Calculated volumes per atom for 11 crystals of space group R3m (PET-OMat-S, UPET 0.3.1). The mean atomic mass is not a calculated result but follows from the formula.

```
crystal     mean atomic mass (u)  volume per atom (Å³)
BiSb                      165.37                  34.3
MgHg4SeS4                 103.39                  26.9
CuGeAsSe                   72.52                  22.6
GaCu3Ag3Sb                 88.22                  16.7
Si5GeC2                    29.63                  15.1
ScBiO3                     60.39                  15.1
Si5Ge2C3                   32.17                  13.9
NbVSiC                     45.99                  13.0
ZrNbCN                     52.54                  11.9
Mo3N2                      63.17                  11.3
Li2Co3NiO8                 26.95                   9.6
```

BiSb has the largest volume per atom, at 34.3 Å³. Li2Co3NiO8 has the smallest, at 9.6 Å³. Most crystals with a larger volume per atom have a higher mean atomic mass too, but the trend is not strict. Compare Si5GeC2 with Mo3N2: Si5GeC2 has the larger volume per atom (15.1 Å³ against 11.3 Å³) but the lower mean atomic mass (29.63 u against 63.17 u).